Maximum atomic orbital moment and maximum atomic spin moment of crystals that contain silver

We ran PBEsol+SOC calculations in VASP for 11 crystals that contain silver, and the table gives their maximum atomic orbital moment and maximum atomic spin moment. The geometries were taken from an earlier relaxation with r2SCAN. Unlike the other columns, the mean atomic mass comes from the formula and was not calculated.

```
crystal	max. orbital moment of an atom (μB)	mean atomic mass (u)	max. spin moment of an atom (μB)
Mn2AlAgO4 (I-42m)	0.01	38.59	4.366
Ti2Al5Ag (Amm2)	0.00	42.31	0.191
MnAlCdAgO4 (I-4)	0.01	45.77	4.289
Al2Ni2Cu3Ag3 (Pm)	0.03	68.56	0.228
TlFeAg2S4 (I-4)	0.05	75.53	3.267
MnCuAgSnSe4 (I-4)	0.02	82.62	4.172
Ti3Ag5 (Amm2)	0.01	85.37	0.982
TiAg3 (P6_3/mmc)	0.01	92.87	0.760
VAg3 (P4/mmm)	0.03	93.64	1.781
Mn2GaAgTe4 (I-42m)	0.03	99.73	4.238
Ag4Mo (I4/m)	0.07	105.49	2.004
```

We see no clear relation between the maximum atomic spin moment and the maximum atomic orbital moment here. Averaged over the 4 crystals that contain manganese, the maximum atomic spin moment is 4.266 μB, against 1.316 μB for the rest. Keep in mind that these calculations say nothing about whether every crystal here can actually be made. Some exist only on paper.